Data on crystals of space group R3m: formation energy, elastic constant C12 and longitudinal speed of sound

Listed here are 14 crystals of space group R3m with their formation energy, elastic constant C12 and longitudinal speed of sound, all calculated with MACE-MPA-0 using MACE 0.3.16.

| crystal | formation energy (eV/atom) | C12 (GPa) | longitudinal speed of sound (km/s) |
|---|---|---|---|
| LaLuBiP | -1.1957 | 37.62 | 3.751 |
| MgHgS2 | -0.7678 | 42.99 | 3.971 |
| Ti2NiPtGe2 | -0.7214 | 111.66 | 5.224 |
| ZnSiN2 | -0.5412 | 105.50 | 7.746 |
| TiVC | -0.5354 | 122.65 | 6.530 |
| B5P4N | -0.2920 | 129.09 | 9.762 |
| In4CdAs4Te | -0.2740 | 34.66 | 3.673 |
| Cu2BiCl | -0.0798 | 41.24 | 3.008 |
| Cd2AgAuSb2 | -0.0582 | 56.22 | 2.963 |
| Si9Ge | 0.0046 | 53.11 | 7.537 |
| Ge4Sn | 0.0372 | 42.85 | 4.383 |
| Si9Sn | 0.0643 | 50.55 | 6.839 |
| Ge2SnPb | 0.1443 | 27.13 | 2.941 |
| CoNi3Ag4 | 0.2893 | 105.80 | 4.401 |

The formation energy ranges from -1.1957 eV/atom for LaLuBiP to 0.2893 eV/atom for CoNi3Ag4. No clear pattern links the formation energy to the elastic constant C12 in these data. Averaged over the 3 crystals that contain tin, the formation energy is 0.0819 eV/atom. For the others the mean is -0.3792 eV/atom.